# Calculated minimum direct gap, electron affinity and ionisation energy of films that contain zinc

The table below gives the calculated minimum direct gap, electron affinity and ionisation energy of 10 films that contain zinc, obtained with PBE in VASP. The geometries used here come from an earlier relaxation with PBEsol.

| crystal | crystal structure | film | minimum direct gap (eV) | electron affinity (eV) | ionisation energy (eV) |
|---|---|---|---|---|---|
| ZnCdTeSe(11-20) | P3m1 | 6.4 Å | 1.897 | 3.68 | 5.581 |
| ZnCdSe2(010) | Cm | 4.1 Å | 2.413 | 3.49 | 5.902 |
| Mg3Zn2O5(110) | I4/mmm | 4.2 Å | 2.524 | 2.82 | 4.972 |
| MgZn3O4(11-20) | R3m | 8.1 Å | 1.603 | 4.06 | 5.660 |
| Zn2Cd3Se2S3(11-20) | R3m | 6.1 Å | 1.849 | 3.92 | 5.767 |
| ZnTe(11-20) | wurtzite | 8.6 Å | 2.161 | 3.16 | 5.320 |
| ZnSiN2(11-20) | R3m | 4.6 Å | 1.469 | 4.48 | 5.536 |
| Mg2Zn2CdS5(11-20) | R3m | 5.9 Å | 2.629 | 3.41 | 6.020 |
| ZnS(110) | zinc blende | 11.4 Å | 2.456 | 3.56 | 6.016 |
| MgZn2CdS4(11-20) | P3m1 | 9.8 Å | 2.366 | 3.61 | 5.978 |

The minimum direct gap ranges from 1.469 eV for ZnSiN2(11-20) to 2.629 eV for Mg2Zn2CdS5(11-20). In most cases a crystal with a larger electron affinity has a smaller minimum direct gap. Compare ZnS(110) and ZnTe(11-20): 3.56 eV against 3.16 eV for the electron affinity, but 2.456 eV against 2.161 eV for the minimum direct gap, so the minimum direct gap of ZnS(110) is larger despite its larger electron affinity.